A table of crystals of three elements with elastic constant C44, Young's modulus, formation energy and elastic constant C11

This table lists 14 crystals of three elements. For each one it gives the elastic constant C44, Young's modulus, formation energy and elastic constant C11. All values were calculated with PBE in GPAW.

| crystal | structure | C44 (GPa) | Young's modulus (GPa) | formation energy (eV/atom) | C11 (GPa) |
|---|---|---|---|---|---|
| TaAlFe2 | Heusler | 142 | 346.44 | −0.45 | 404.09 |
| Si2SnC3 | P3m1 | 112 | 315.49 | 0.23 | 367.51 |
| Si3PbC4 | P3m1 | 103 | 307.62 | 0.37 | 356.97 |
| CaTiO3 | cubic perovskite | 95 | 260.41 | −3.06 | 334.72 |
| NbWMo2 | Heusler | 93 | 291.33 | −0.11 | 442.83 |
| InAlN2 | P3m1 | 62 | 193.56 | −0.50 | 253.07 |
| Li2AlAg | Heusler | 49 | 48.78 | −0.16 | 47.99 |
| Al3Sb2As | I-4m2 | 40 | 79.93 | −0.25 | 103.30 |
| Pb2TeSe | R-3m | 39 | 63.93 | −0.48 | 75.07 |
| YAlN2 | P3m1 | 32 | 115.10 | −1.21 | 199.33 |
| YRuBi | half-Heusler | 28 | 89.79 | −0.28 | 149.03 |
| BaAuBi | P6_3/mmc | 18 | 53.69 | −0.82 | 88.22 |
| Na4I3Cl | Pm-3m | 8 | 22.94 | −1.47 | 31.68 |
| Cd3Br4F2 | I4/mmm | 4 | 24.98 | −1.25 | 38.20 |

Put the Young's modulus next to the elastic constant C44. Mostly, when one goes up, so does the other. But look at YRuBi and Li2AlAg. YRuBi has the higher Young's modulus, 89.79 GPa against 48.78 GPa. Yet its elastic constant C44 is lower: 28 GPa against 49 GPa. The elastic constant C44 runs from 4 GPa for Cd3Br4F2 up to 142 GPa for TaAlFe2.